The following table gives density, formation energy and volume per atom for 9 crystals of space group C2/m. The values were obtained from rVV10 calculations performed with the unnamed plane-wave code.

```
crystal     density (g/cm³)  formation energy (eV/atom)  volume per atom (Å³)
TeH4C9N2                2.5                        0.10                 11.00
BiSbTe3                 6.8                       -0.11                 35.05
SnBiSbTe4               6.5                       -0.21                 34.79
GeSnBi4Te8              7.0                       -0.22                 34.74
SiTeBr2                 4.6                       -0.22                 28.78
Bi2TeSe2                7.3                       -0.34                 32.08
SiSCl2                  2.4                       -0.35                 22.86
Ga2S5                   3.2                       -0.47                 21.98
HfTiSe4                 6.2                       -1.17                 24.18
```

Density and volume per atom broadly go together in this set, with a higher density usually matched by a larger volume per atom. The tendency does not hold for Bi2TeSe2 compared with BiSbTe3. Although the density of Bi2TeSe2 is higher, 7.3 g/cm³ as opposed to 6.8 g/cm³, its volume per atom of 32.08 Å³ is smaller than the 35.05 Å³ of BiSbTe3. The relation used here is that density is the mean atomic mass per atom divided by the volume per atom. A factor of 1.6605 converts u per Å³ to g/cm³.